The values in the following table are elastic constant C11 and estimated Vickers hardness for 12 crystals that contain indium, all computed with PBEsol in Quantum ESPRESSO 7.5.

```
crystal	structure	C11 (GPa)	estimated Vickers hardness (GPa)
In3BSb4	P-43m	74	3.6
In4SbAs2P	R3m	90	3.6
Al3InSb4	P-43m	76	4.0
AlIn2SbP2	I-4m2	112	4.3
Al2InSbAs2	I-4m2	109	4.7
GaInAs2	P-4m2	111	4.9
GaInAs2	I-42d	93	5.0
In2PN	P-4m2	153	5.3
Al3InP4	I-42m	120	6.4
InBP2	P-4m2	177	8.4
AlIn2N3	I-4m2	273	10.3
Al2InN3	P3m1	308	12.8
```

Of all entries, Al2InN3 shows the highest elastic constant C11 (308 GPa) and In3BSb4 the lowest (74 GPa). Crystals with a higher estimated Vickers hardness tend to have a higher elastic constant C11 as well, though not in every case. GaInAs2 (I-42d) and AlIn2SbP2 go against this tendency. GaInAs2 (I-42d) has the higher estimated Vickers hardness (5.0 GPa against 4.3 GPa), yet its elastic constant C11 is lower (93 GPa against 112 GPa). Among the 3 crystals that contain nitrogen, the mean elastic constant C11 is 245 GPa, compared with 107 GPa for the remaining ones.